# Calculated change in volume per atom, distance to the site's neighbours and substitution energy of point defects in crystals that contain magnesium

The table below lists the change in volume per atom, distance to the site's neighbours and substitution energy of 18 point defects in crystals that contain magnesium, as calculated with PET-OMat-S in UPET 0.3.1.

| crystal | crystal structure | defect | change in volume (%) | mean distance to neighbours (Å) | substitution energy (eV) |
|---|---|---|---|---|---|
| MgF2 | rutile | Au-doped, +1.5% biaxial strain in the (001) plane, cell of 24 atoms | 3.86 | 2.27 | 8.971 |
| MgAlGaO4 | Imma | Bi-doped, cell of 28 atoms | 6.33 | 2.24 | 6.671 |
| MgSiO3 | R-3 | Sb-doped, cell of 40 atoms | 4.28 | 2.08 | 6.266 |
| MgGeN2 | Pna2_1 | Bi-doped, cell of 32 atoms | 3.82 | 2.18 | 3.946 |
| MgZnO2 | R-3m | Bi-doped, cell of 32 atoms | 6.23 | 2.36 | 3.757 |
| Mg2ZnO3 | Immm | In-doped, cell of 30 atoms | 4.48 | 2.25 | 2.100 |
| Mg4TeO7 | F-43m | Ga-doped, cell of 24 atoms | 2.08 | 1.87 | 1.430 |
| MgCdS2 | P4/mmm | I-doped, cell of 32 atoms | 3.18 | 2.94 | 1.408 |
| MgZnCdO3 | P2_1/m | Cu-doped, cell of 24 atoms | -2.23 | 2.25 | 1.258 |
| Mg2SeS | C2/m | Br-doped, −2.4% biaxial strain in the (11-20) plane, cell of 36 atoms | 1.13 | 2.80 | 1.256 |
| MgAl4 | P-1 | Pb-doped, cell of 35 atoms | 1.92 | 3.06 | 0.930 |
| ScAlMgO4 | R3m | Ti-doped, +0.5% biaxial strain in the (0001) plane, cell of 28 atoms | 1.31 | 1.96 | 0.711 |
| Mg3Pb3SeS5 | P3m1 | Ga-doped, cell of 48 atoms | -0.97 | 2.91 | 0.605 |
| Mg6GaCu | Amm2 | Mn-doped, cell of 32 atoms | -1.43 | 2.93 | 0.533 |
| Mg2AlAgTe4 | I-42m | Cd-doped, cell of 40 atoms | 0.94 | 2.84 | 0.432 |
| Mg2Pd3Si | R-3m | Ge-doped, cell of 24 atoms | 1.06 | 2.52 | 0.382 |
| BaMg2Al2 | Cm | Si-doped, cell of 30 atoms | -0.99 | 2.78 | -0.393 |
| LaMg2Al3 | P6/mmm | Cu-doped, cell of 36 atoms | -1.64 | 2.70 | -0.513 |

A tendency is apparent: where the substitution energy is higher, the change in volume per atom is usually larger as well. This does not hold for Cu-doped MgZnCdO3 and Ge-doped Mg2Pd3Si. The substitution energy is 1.258 eV for Cu-doped MgZnCdO3 and 0.382 eV for Ge-doped Mg2Pd3Si, whereas the change in volume per atom is -2.23 % for Cu-doped MgZnCdO3 and 1.06 % for Ge-doped Mg2Pd3Si, so that the change in volume per atom of Cu-doped MgZnCdO3 is smaller. The change in volume per atom ranges from -2.23 % for Cu-doped MgZnCdO3 to 6.33 % for Bi-doped MgAlGaO4.

Only neutral defects are considered here. Atoms added or removed are exchanged with the pure elements.